# Calculated electron affinity, ionisation energy and minimum direct gap for films that contain selenium

Using GPAW at the PBEsol+D3 level, we have calculated the electron affinity, ionisation energy and minimum direct gap of 7 films that contain selenium, and the table below sets them side by side. Before these calculations were made, the crystal structures had been relaxed with a different method, PBEsol.

\begin{tabular}{lrrrrr}
\hline
crystal & crystal structure & film & electron affinity (eV) & ionisation energy (eV) & minimum direct gap (eV) \\
\hline
Cu4SeO(110) & P-43m & 6.6 Å & 4.350 & 4.90 & 0.9 \\
MgSe(110) & zinc blende & 10.5 Å & 3.623 & 6.28 & 2.7 \\
Bi2SeO2(101) & I4/mmm & 7.4 Å & 2.939 & 4.57 & 1.8 \\
Bi2TeSe(11-20) & R-3m & 4.7 Å & 4.038 & 4.23 & 0.2 \\
Cd2HgTe2Se(11-20) & P3m1 & 9.0 Å & 4.202 & 5.26 & 1.1 \\
MgCd3Se2S2(010) & Cm & 4.2 Å & 3.635 & 6.08 & 2.4 \\
In2SeS(100) & Pmn2\_1 & 6.0 Å & 4.646 & 5.30 & 0.7 \\
\hline
\end{tabular}

On the whole, crystals with a larger minimum direct gap also tend to have a higher ionisation energy, although the trend is not without exceptions. Bi2SeO2(101) is one case that doesn't fit. Its minimum direct gap of 1.8 eV is larger than the 0.7 eV of In2SeS(100). Its ionisation energy of 4.57 eV is lower than the 5.30 eV of In2SeS(100). The ionisation energy ranges from 4.23 eV for Bi2TeSe(11-20) up to 6.28 eV for MgSe(110).